**Band gap and maximum zone-centre phonon frequency without LO shift of crystals that contain oxygen**

For 8 crystals that contain oxygen, the band gap and maximum zone-centre phonon frequency without LO shift given here were calculated with GAM, using VASP 6.6.1.

```
crystal            band gap (eV)  max. phonon at Γ, no LO shift (cm⁻¹)
Y2O3 (P-3m1)                4.19                                   465
SrRu2O6 (P-31m)             0.00                                   616
RuO2 (rutile)               0.00                                   640
Sc2O3 (C2/m)                3.79                                   641
AlAgO2 (P6_3/mmc)           1.50                                   733
AlWO4 (C2/m)                1.18                                   837
ZnSnO3 (I4/mcm)             0.53                                   850
MgO2 (Pa-3)                 4.15                                   855
```

With band gaps of 4.19 eV and 4.15 eV, Y2O3 and MgO2 are almost alike in this respect, yet their maximum zone-centre phonon frequencies without LO shift of 465 cm⁻¹ and 855 cm⁻¹ are clearly apart. In this table, the band gap and the maximum zone-centre phonon frequency without LO shift show no clear relation to each other.